## Debye temperature, shear modulus, band gap and lattice parameter a of crystals with the zinc-blende structure

The table lists the Debye temperature, shear modulus, band gap and lattice parameter a of 7 crystals with the zinc-blende structure, calculated with rev-vdW-DF2 in VASP.

| crystal | elastic Debye temperature (K) | shear modulus (GPa) | band gap (eV) | a (Å) |
|---|---|---|---|---|
| CdSe | 173.15 | 13.74 | 0.4 | 6.153 |
| InN | 363.24 | 50.49 | 0.0 | 5.024 |
| ZnO | 386.00 | 39.48 | 0.7 | 4.594 |
| BAs | 669.21 | 122.80 | 1.2 | 4.806 |
| BP | 1063.93 | 162.52 | 1.3 | 4.539 |
| SiC | 1150.13 | 187.97 | 1.4 | 4.372 |
| BN | 1898.14 | 385.98 | 4.5 | 3.618 |

Band gap and Debye temperature are positively correlated in this set: crystals whose band gap is larger mostly have a higher Debye temperature. Compared with InN, CdSe combines a larger band gap (0.4 eV versus 0.0 eV) with a lower Debye temperature (173.15 K versus 363.24 K), contrary to the tendency stated above.